## The minimum optical phonon frequency and formation energy of crystals that contain gold

We calculated the minimum optical phonon frequency and formation energy of 11 crystals that contain gold with PET-MAD-S 1.6 in UPET, and the results are listed below. The mean atomic mass is fixed by the formula, so it is not a calculated result like the rest.

| crystal | mean atomic mass (u) | min. optical phonon at Γ (cm⁻¹) | formation energy (eV/atom) |
|---|---|---|---|
| AuB3Sb3 (Pm) | 84.95 | −75 | 0.61 |
| TlAuAs2 (P4/mmm) | 137.80 | −82 | 0.24 |
| ZnAu2 (cubic Laves) | 153.11 | −62 | 0.13 |
| Au4NF (I-4m2) | 136.81 | −65 | 0.38 |
| AlCuAu2 (I-4m2) | 121.12 | 79 | −0.22 |
| InAuSe2 (R3m) | 117.43 | −37 | −0.20 |
| CuAu2Sn (P4mm) | 144.05 | 41 | 0.04 |
| Au3Pt (Cu3Au type) | 196.50 | 88 | 0.02 |
| Zn2AgAu (Heusler) | 108.90 | 90 | −0.16 |
| Au3AsSe4 (I-42m) | 122.71 | −28 | 0.10 |
| In2Ag3Au3 (Pmm2) | 143.02 | 44 | −0.02 |

The formation energy ranges from −0.22 eV/atom for AlCuAu2 up to 0.61 eV/atom for AuB3Sb3. The formation energy and the minimum optical phonon frequency mostly pull in opposite directions here: a higher formation energy usually comes with a lower minimum optical phonon frequency. Au3Pt goes against this: its formation energy is higher than that of InAuSe2 (0.02 eV/atom against −0.20 eV/atom), yet its minimum optical phonon frequency is higher (88 cm⁻¹ against −37 cm⁻¹). In this table a negative phonon frequency stands for an imaginary one, which means the structure is not stable in this form.